Calculations with r2SCAN in the unnamed code gave band gap, electron affinity and ionisation energy for 12 films with (010) faces, as tabulated below. All structures had been relaxed with PBEsol before these calculations.

```
crystal           crystal structure    film  band gap (eV)  electron affinity (eV)  ionisation energy (eV)
Na2MnCl4(010)                  Pbam  17.6 Å          3.101                     2.6                     5.7
SrTaNO2(010)                 Pmc2_1   5.7 Å          3.096                     0.7                     3.8
Na2PbO2(010)             P2_12_12_1  10.1 Å          2.513                     1.6                     4.1
TiSiN2O(010)                     Cc  11.6 Å          2.209                     3.2                     5.4
In4Te3O3(010)                    Cm   4.2 Å          1.841                     4.0                     5.9
ZrTiPb2O6(010)                 Amm2   4.0 Å          1.745                     3.4                     5.2
Al3InAs4(010)                    Cm   6.1 Å          1.224                     4.4                     5.6
Si5Ge3C2(010)                    Cm   3.5 Å          0.721                     4.4                     5.1
AlIn2Cu3O6(010)                C2/m  14.2 Å          0.484                     3.6                     4.0
Ga3InSb2AsP(010)                 Cm   6.3 Å          0.353                     4.7                     5.0
TiVO4(010)                       Pc   9.1 Å          0.291                     5.4                     5.7
Sc2GaInN4(010)               P2_1/m   4.7 Å          0.255                     4.0                     4.3
```

Electron affinity and band gap tend to move in opposite directions: where electron affinity is larger, band gap is usually smaller. Al3InAs4(010) and AlIn2Cu3O6(010) do not fit this pattern. Electron affinity is larger for Al3InAs4(010) (4.4 eV against 3.6 eV), while its band gap is larger (1.224 eV against 0.484 eV). The largest electron affinity in the table belongs to TiVO4(010) at 5.4 eV, the smallest to SrTaNO2(010) at 0.7 eV.